Here we collect 13 crystals of space group P3m1 and list their elastic constant C11, elastic constant C33, elastic constant C44 and volume per atom. All values were calculated with SevenNet-0, using SevenNet.

```
crystal     C11 (GPa)  C33 (GPa)  C44 (GPa)  volume per atom (Å³)
KAlTe2          27.00      43.24       1.12                39.676
Al2GaBSb4       61.42     100.76      11.50                26.760
AlInSbAs        68.08      85.66      16.39                29.911
Mg3HgSeS3       69.24      81.04      13.63                24.853
AlGa2SbAs2      85.12      93.33      19.42                25.538
In2AsP          87.10      81.29      20.92                27.843
Al3AsP2        134.01     147.83      30.77                21.637
MgCo7O8        139.40     134.44      22.63                12.235
Al2CuIr        141.95     214.47      40.76                14.414
Zn3HgO4        144.25     205.36      18.46                13.693
V2AlCu         180.84     230.91      19.95                13.856
GaCo3Cu4       194.24     224.54      27.27                12.060
Si7GeC8        379.27     405.12     104.70                10.712
```

The elastic constant C44 runs from 1.12 GPa for KAlTe2 up to 104.70 GPa for Si7GeC8. On the whole, elastic constant C11 and elastic constant C44 move in the same direction here. Crystals with a higher elastic constant C11 mostly show a higher elastic constant C44. V2AlCu and Al3AsP2 run against this: V2AlCu has the higher elastic constant C11 (180.84 GPa against 134.01 GPa), yet its elastic constant C44 is lower (19.95 GPa against 30.77 GPa).